## Fermi velocity and density of states near the Fermi level in crystals of two elements

Calculated with WC in FLEUR: Fermi velocity and density of states near the Fermi level of 20 crystals of two elements. Before these calculations, all structures had been relaxed with PBE. Mean atomic masses come from the formulas, not from the calculations.

```
crystal     structure  mean Fermi velocity (×10⁵ m/s)  mean atomic mass (u)  DOS within 0.2 eV of the Fermi level (states/eV per atom)
VC           P6_3/mmc                           3.680                    31                                                       0.69
Al3Co          P4/mmm                           5.770                    35                                                       0.45
TiAl            P-3m1                           3.646                    37                                                       0.78
FeS         NiAs type                           2.498                    44                                                       1.05
TiV              Cmmm                           2.962                    49                                                       2.07
AlAs        rock salt                           7.411                    51                                                       0.42
TiNi          WC type                           1.982                    53                                                       1.46
SrMg        CsCl type                           4.664                    56                                                       0.90
AgO          P4_2/mmc                           3.555                    62                                                       0.45
TiRu        CsCl type                           6.329                    74                                                       0.27
LaS         rock salt                           6.907                    85                                                       0.58
AlSn2          I4/mmm                          10.811                    88                                                       0.57
InSn             Cmme                          10.099                   117                                                       0.47
VW               R-3m                           4.497                   117                                                       1.12
HfRh3      Cu3Au type                           4.190                   122                                                       0.91
GdY              R-3m                           2.502                   123                                                       1.83
Ir2P     antifluorite                           9.623                   138                                                       0.31
In2Au    antifluorite                          11.595                   142                                                       0.35
CuIr2          I4/mmm                           3.596                   149                                                       1.00
AuPt          WC type                           6.647                   196                                                       0.55
```

Sorting by Fermi velocity brings out an inverse trend. A higher Fermi velocity generally means a lower density of states near the Fermi level. SrMg and AgO go against this. SrMg has the higher Fermi velocity (4.664 ×10⁵ m/s against 3.555 ×10⁵ m/s), yet its density of states near the Fermi level is higher: 0.90 states/eV per atom against 0.45 states/eV per atom. Likewise, AlSn2 does not follow the rule when set against TiRu. Its Fermi velocity is higher (10.811 ×10⁵ m/s against 6.329 ×10⁵ m/s), but its density of states near the Fermi level is higher (0.57 states/eV per atom against 0.27 states/eV per atom). FeS and GdY have nearly the same Fermi velocity, 2.498 ×10⁵ m/s and 2.502 ×10⁵ m/s. Their density of states near the Fermi level differs clearly: 1.05 states/eV per atom against 1.83 states/eV per atom.